# Crystals of space group R-3m: shear modulus, basal-plane thermal expansion coefficient at 300 K and transverse speed of sound

Below are shear modulus, basal-plane thermal expansion coefficient at 300 K and transverse speed of sound of 10 crystals of space group R-3m. All values were calculated with PBEsol in VASP 6.6.1.

\begin{tabular}{lrrr}
\hline
crystal & shear modulus (GPa) & basal-plane thermal expansion coefficient at 300 K (×10⁻⁶/K) & transverse speed of sound (km/s) \\
\hline
CsBiS2 & 22.8 & 20.10 & 2.00 \\
LiInSe2 & 30.2 & 20.05 & 2.34 \\
Ca2PI & 23.1 & 15.76 & 2.59 \\
YTlTe2 & 21.7 & 14.97 & 1.77 \\
RbYTe2 & 17.7 & 14.32 & 1.89 \\
NaScS2 & 36.6 & 13.21 & 3.62 \\
CdCN2 & 24.2 & 13.01 & 2.24 \\
LiAlO2 & 109.5 & 9.51 & 5.67 \\
GaSb & 28.7 & 7.21 & 2.28 \\
Zr2CN & 181.4 & 5.77 & 5.08 \\
\hline
\end{tabular}

Crystals with a higher shear modulus mostly have a higher transverse speed of sound as well. GaSb does not fit this trend. Its shear modulus is higher than that of Ca2PI (28.7 GPa against 23.1 GPa), yet its transverse speed of sound is lower (2.28 km/s against 2.59 km/s). Of all crystals here, Zr2CN has the highest shear modulus and RbYTe2 the lowest.